Computed maximum atomic spin moment and density of states near the Fermi level for films with (111) faces

Using GPAW at the PBEsol level, we obtained the maximum atomic spin moment and density of states near the Fermi level of 9 films with (111) faces, as listed below.

```
crystal         crystal structure                     film  max. spin moment of an atom (μB)  DOS within 0.2 eV of the Fermi level (states/eV per atom)
Fe2Mo7(111)                     –   8 Å, Fe at the surface                               2.3                                                      0.732
MnNi3(111)             Cu3Au type                    8.1 Å                               3.4                                                      1.260
MgZr6Ti(111)                    –  10 Å, Ti at the surface                               0.1                                                      1.477
Cs2IrCl6(111)               Fm-3m                   11.7 Å                               0.6                                                      0.770
Fe3Ni(111)             Cu3Au type                    6.1 Å                               2.6                                                      1.190
Fe3Pt(111)             Cu3Au type                   10.6 Å                               2.8                                                      1.244
Ti4V2Ni3(111)                   –   10 Å, V at the surface                               1.8                                                      1.208
GaFe3(111)             Cu3Au type                    4.2 Å                               2.4                                                      1.208
Fe3Ni2Mo3(111)                  –   8 Å, Mo at the surface                               1.5                                                      1.121
```

The maximum atomic spin moment ranges from 0.1 μB for MgZr6Ti(111) to 3.4 μB for MnNi3(111). The maximum atomic spin moment and the density of states near the Fermi level do not appear to be related in any systematic way here.